Electron affinity, band gap and surface energy of films that contain nitrogen

The electron affinity, band gap and surface energy were calculated for 6 films that contain nitrogen. The method is PBE+D3(BJ). The program is SIESTA 5.4.2.

| crystal | crystal structure | film | electron affinity (eV) | band gap (eV) | surface energy (J/m²) |
|---|---|---|---|---|---|
| Si3N4(0001) | P6_3/m | 7.3 Å | 4.0 | 1.765 | 3.2 |
| CaGeN2(110) | I-42d | 3.8 Å | 2.6 | 1.500 | 1.6 |
| MgSnN2(11-20) | R3m | 6.8 Å | 4.6 | 0.415 | 1.6 |
| Sn3N4(0001) | P6_3/m | 6.9 Å | 4.9 | 0.239 | 1.4 |
| Al2PN(11-20) | R3m | 5.2 Å | 4.3 | 0.811 | 1.2 |
| LuCuIN(11-20) | P3m1 | 7.4 Å | 2.4 | 1.335 | 1.0 |

The band gap and the electron affinity tend to move in opposite directions. A larger band gap mostly goes with a smaller electron affinity. Compare Si3N4(0001) and LuCuIN(11-20). Si3N4(0001) has a larger band gap, 1.765 eV against 1.335 eV. Yet its electron affinity is larger, 4.0 eV against 2.4 eV. The band gap ranges from 0.239 eV for Sn3N4(0001) to 1.765 eV for Si3N4(0001).